Calculated longitudinal speed of sound and lattice parameter c for crystals with the wurtzite structure

Using PET-OMat-S in UPET, the longitudinal speed of sound and lattice parameter c were calculated for 16 crystals with the wurtzite structure, and the results are tabulated below.

| crystal | longitudinal speed of sound (km/s) | c (Å) |
|---|---|---|
| HgTe | 2.59 | 7.71 |
| FeSe | 2.72 | 6.50 |
| InSb | 3.49 | 7.67 |
| GaSb | 3.89 | 7.20 |
| GeSn | 3.90 | 7.20 |
| CdS | 4.08 | 6.83 |
| CdO | 4.41 | 5.81 |
| TaN | 4.52 | 6.06 |
| InP | 4.66 | 6.90 |
| CuO | 5.32 | 5.34 |
| AlAs | 5.80 | 6.64 |
| GaP | 5.92 | 6.40 |
| BeSe | 5.94 | 6.02 |
| SiGe | 6.08 | 6.50 |
| AlP | 7.93 | 6.37 |
| BN | 15.79 | 4.22 |

BN has the highest longitudinal speed of sound (15.79 km/s), while HgTe has the lowest longitudinal speed of sound (2.59 km/s). The lattice parameter c and the longitudinal speed of sound broadly run in opposite directions: crystals with a larger lattice parameter c generally have a lower longitudinal speed of sound.

For SiGe and CdO the order is different: SiGe has the larger lattice parameter c (6.50 Å versus 5.81 Å), while its longitudinal speed of sound (6.08 km/s) is higher than that of CdO (4.41 km/s). Along the series AlP 7.93 km/s, GaP 5.92 km/s, InP 4.66 km/s, where one element moves down its group, the longitudinal speed of sound falls at every step.